### Table of density of states near the Fermi level and mean nearest-neighbour distance: films that contain vanadium

Below are 13 films that contain vanadium. Their density of states near the Fermi level and mean nearest-neighbour distance come from PBEsol calculations run in VASP.

| crystal | crystal structure | film | DOS within 0.2 eV of the Fermi level (states/eV per atom) | mean nearest-neighbour distance (Å) |
|---|---|---|---|---|
| VIr(110) | P4/mmm | 9.6 Å | 1.1 | 2.590 |
| VW2(001) | Fmmm | 19.5 Å | 0.6 | 2.601 |
| Ti2VMoN2(100) | Imm2 | 6.0 Å | 1.0 | 1.963 |
| Ti3VSi2(100) | – | 10 Å, V at the surface | 1.0 | 2.346 |
| Ta2VC3(010) | C2/c | 9.3 Å | 0.4 | 2.106 |
| TaVN2(100) | Imm2 | 7.1 Å | 0.7 | 2.041 |
| NbVC2(11-20) | P-6m2 | 4.5 Å | 0.7 | 1.872 |
| Zr2VN3(010) | Immm | 8.9 Å | 0.5 | 2.132 |
| Nb3VC4(110) | – | 13 Å, V at the surface | 0.5 | 2.117 |
| Ti2VC3(001) | Immm | 9.0 Å | 0.4 | 2.046 |
| Ti2VN3(001) | I4/mmm | 6.3 Å | 0.5 | 2.014 |
| VW2CN2(010) | Amm2 | 5.7 Å | 0.6 | 2.043 |
| VBe2(10-10) | P6_3/mmc | 7.5 Å | 0.6 | 2.194 |

There is no clear connection here between the density of states near the Fermi level and the mean nearest-neighbour distance. The largest mean nearest-neighbour distance in the set belongs to VW2(001) at 2.601 Å, the smallest to NbVC2(11-20) at 1.872 Å.